### Electron affinity, ionisation energy and band gap of films with (11-20) faces from calculation

For 9 films with (11-20) faces, the table reports electron affinity, ionisation energy and band gap. All entries come from LDA calculations run in SIESTA. Geometries come from an earlier relaxation with HSE06.

<table>
<tr><th>crystal</th><th>crystal structure</th><th>film</th><th>electron affinity (eV)</th><th>ionisation energy (eV)</th><th>band gap (eV)</th></tr>
<tr><td>MgSnPbSe3(11-20)</td><td>P3m1</td><td>6.2 Å</td><td>4.223</td><td>4.686</td><td>0.463</td></tr>
<tr><td>BaMg2As2(11-20)</td><td>P-3m1</td><td>6.7 Å</td><td>3.074</td><td>3.668</td><td>0.594</td></tr>
<tr><td>Mg3N2(11-20)</td><td>R-3c</td><td>8.1 Å</td><td>2.176</td><td>2.748</td><td>0.572</td></tr>
<tr><td>ZnHgS2(11-20)</td><td>R3m</td><td>5.9 Å</td><td>4.279</td><td>6.032</td><td>1.753</td></tr>
<tr><td>Zn2Cd2SeS3(11-20)</td><td>R3m</td><td>8.0 Å</td><td>4.100</td><td>6.012</td><td>1.913</td></tr>
<tr><td>ZnInAsTe(11-20)</td><td>R3m</td><td>10.7 Å</td><td>4.373</td><td>5.163</td><td>0.791</td></tr>
<tr><td>CuScO2(11-20)</td><td>R-3m</td><td>8.0 Å</td><td>2.314</td><td>4.588</td><td>2.274</td></tr>
<tr><td>ZnInAsSe(11-20)</td><td>R3m</td><td>4.2 Å</td><td>3.497</td><td>5.574</td><td>2.077</td></tr>
<tr><td>RbGaSbH(11-20)</td><td>P3m1</td><td>10.9 Å</td><td>2.498</td><td>3.908</td><td>1.410</td></tr>
</table>

Ionisation energy and electron affinity tend to rise together here: where the ionisation energy is higher, the electron affinity is usually larger too. For Zn2Cd2SeS3(11-20) (ionisation energy 6.012 eV, electron affinity 4.100 eV) and ZnInAsTe(11-20) (ionisation energy 5.163 eV, electron affinity 4.373 eV), the tendency fails: the higher ionisation energy belongs to Zn2Cd2SeS3(11-20), yet its electron affinity is smaller.

Of the entries, 4 contain zinc. Their mean electron affinity is 4.062 eV, against 2.857 eV for the remainder. Among all entries, ZnInAsTe(11-20) shows the largest electron affinity (4.373 eV) and Mg3N2(11-20) the smallest (2.176 eV).